This table covers 11 crystals of space group R-3m. Their degree of spin polarisation near the Fermi level, density of states near the Fermi level and maximum atomic spin moment come from PBE calculations run in VASP. The mean atomic mass is not a calculated result but follows from the formula.

\begin{tabular}{lrrrr}
\hline
crystal & degree of spin polarisation (\%) & DOS within 0.2 eV of the Fermi level (states/eV per atom) & max. spin moment of an atom (μB) & mean atomic mass (u) \\
\hline
MnAl2B6 & 81.54 & 0.3 & 0.943 & 19 \\
Al2CoB6 & 47.06 & 0.3 & 1.470 & 20 \\
LiMnO2 & 92.84 & 0.7 & 3.685 & 23 \\
Mn3Fe2O5 & 4.97 & 0.7 & 4.315 & 36 \\
Mn3Cu2O5 & 97.91 & 0.4 & 4.153 & 37 \\
LiEuO2 & 100.00 & 1.0 & 6.030 & 48 \\
ZnNi4 & 63.27 & 1.4 & 0.586 & 60 \\
FeCu4 & 36.58 & 0.5 & 2.532 & 62 \\
Mn2Fe4HgGe & 8.90 & 1.4 & 2.101 & 76 \\
Nb2Co3Ag & 19.48 & 1.6 & 1.312 & 78 \\
DyAgS2 & 96.02 & 1.2 & 4.691 & 84 \\
\hline
\end{tabular}

Crystals with a higher mean atomic mass mostly have a higher density of states near the Fermi level as well. The tendency fails for Mn3Cu2O5 and LiMnO2. Although Mn3Cu2O5 has the higher mean atomic mass, 37 u against 23 u, its density of states near the Fermi level of 0.4 states/eV per atom is lower than the 0.7 states/eV per atom of LiMnO2.